For 9 crystals that contain lanthanum, the density and elastic constant C11 were calculated with PBEsol using the unnamed plane-wave code. The results are given below.

```
crystal,structure,density (g/cm³),C11 (GPa)
La2Ni2Sn,P4/mbm,7.9,107.5
CaLa,CsCl type,4.0,33.7
LaBiTeO2,I4mm,8.2,151.7
La2MnNiO6,R-3,7.2,263.3
LaCd,CsCl type,7.2,58.0
La2Ag17,R-3m,9.7,143.3
La2MnZnO6,R-3,7.1,246.3
LaNiBP,P4/nmm,6.2,210.4
Ba2LaRuO6,R-3,6.6,171.4
```

The density ranges from 4.0 g/cm³ for CaLa to 9.7 g/cm³ for La2Ag17. Within this set, the elastic constant C11 does not follow the density in any clear way. LaCd and La2MnZnO6 have nearly the same density (7.2 g/cm³ and 7.1 g/cm³), but their elastic constant C11 differs clearly: 58.0 GPa against 246.3 GPa.